Minimum optical phonon frequency and volume per atom of crystals that contain scandium: calculated values

This table holds calculated minimum optical phonon frequency and volume per atom for 12 crystals that contain scandium. The calculations used PBEsol and were run in the unnamed plane-wave code.

| crystal | structure | min. optical phonon at Γ (cm⁻¹) | volume per atom (Å³) |
|---|---|---|---|
| YSc4N5 | I4/m | 204 | 11.8 |
| ScTaO4 | P2_1 | 121 | 10.8 |
| ScCr2 | P6_3/mmc | 110 | 14.3 |
| Y3ScGa2N6 | Cm | 96 | 14.7 |
| Sc2InN3 | P4/mmm | 91 | 11.7 |
| RbScSeO | Pmm2 | 65 | 26.1 |
| YScO3 | Cm | 57 | 13.3 |
| ScTa3O9 | Pnma | 41 | 11.0 |
| Sr2ScBiO6 | C2/c | −88 | 13.7 |
| LaScAl2O6 | P2_1/c | −93 | 12.2 |
| ScGa2InS6 | Imm2 | −150 | 21.1 |
| ScAl2BiO6 | I-42m | −223 | 10.0 |

At the top of the minimum optical phonon frequency range is YSc4N5 with 204 cm⁻¹, and at the bottom is ScAl2BiO6 with −223 cm⁻¹. There is no clear trend linking the minimum optical phonon frequency to the volume per atom in these results. The mean minimum optical phonon frequency is 130 cm⁻¹ for the 3 crystals that contain nitrogen and −18 cm⁻¹ for all other crystals in the table. The phonon frequencies follow the usual convention: an imaginary frequency is written as a negative value, and any such value shows that this form of the structure is not stable.